### Comparing crystals of three elements by minimum direct gaps

Here the calculated minimum direct gaps are shown for 10 crystals of three elements. The values come from HSE06 calculations carried out in VASP 6.6.1. The calculations start from structures that were relaxed earlier with r2SCAN+rVV10. No calculation is involved in the mean atomic mass, which is obtained from the formula.

| crystal | structure | mean atomic mass (u) | minimum direct gap (eV) |
|---|---|---|---|
| TiGeO3 | R-3 | 34 | 2.3 |
| InGeTe3 | P-31m | 114 | 1.3 |
| B2PN | Amm2 | 17 | 1.9 |
| Sn3TeSe5 | R3 | 98 | 1.2 |
| AlGeTe3 | P-31m | 96 | 1.8 |
| InBN2 | Pmm2 | 38 | 1.4 |
| B3PN2 | R32 | 15 | 3.1 |
| PtSnSe4 | C2/m | 105 | 1.5 |
| B3AsN2 | R32 | 23 | 2.5 |
| GaGeTe3 | P-31m | 105 | 0.8 |

Across most of the table, the crystals with a larger minimum direct gap are the ones with a lower mean atomic mass. GaGeTe3 and InGeTe3 are one counterexample. The minimum direct gap of InGeTe3 (1.3 eV) is larger than that of GaGeTe3 (0.8 eV), but the mean atomic mass of InGeTe3 (114 u) is higher than that of GaGeTe3 (105 u). Of the crystals in the table, B3PN2 has the largest minimum direct gap, at 3.1 eV, and GaGeTe3 has the smallest, at 0.8 eV.